## Surface energy and mean nearest-neighbour distance across films that contain hafnium

For 7 films that contain hafnium, we calculated the surface energy and mean nearest-neighbour distance with MACE-MPA-0 in MACE, and the results are gathered in the table below.

| crystal | crystal structure | film | surface energy (J/m²) | mean nearest-neighbour distance (Å) |
|---|---|---|---|---|
| Sr2HfRuO6(100) | I4/m | 5.6 Å | 1.10 | 2.05 |
| LuZrHf2(11-20) | P-6m2 | 8.1 Å | 1.44 | 3.07 |
| Zr3Hf2N5(100) | C2/m | 13.9 Å | 2.51 | 2.19 |
| ZrHf2C3(001) | Immm | 9.8 Å | 3.26 | 2.23 |
| Y2HfO5(001) | Cmcm | 16.1 Å | 1.32 | 2.12 |
| ZrHfNbN3(100) | P2_1/m | 5.6 Å | 2.25 | 2.07 |
| ZrHf3O8(100) | Cmmm | 6.8 Å | 0.69 | 2.00 |

Crystals with a higher surface energy mostly have a larger mean nearest-neighbour distance as well, although this is a tendency rather than a strict rule. An exception appears with Zr3Hf2N5(100) and LuZrHf2(11-20). The mean nearest-neighbour distance of Zr3Hf2N5(100) is smaller (2.19 Å, against 3.07 Å for LuZrHf2(11-20)), even though Zr3Hf2N5(100) has the higher surface energy (2.51 J/m², against 1.44 J/m²).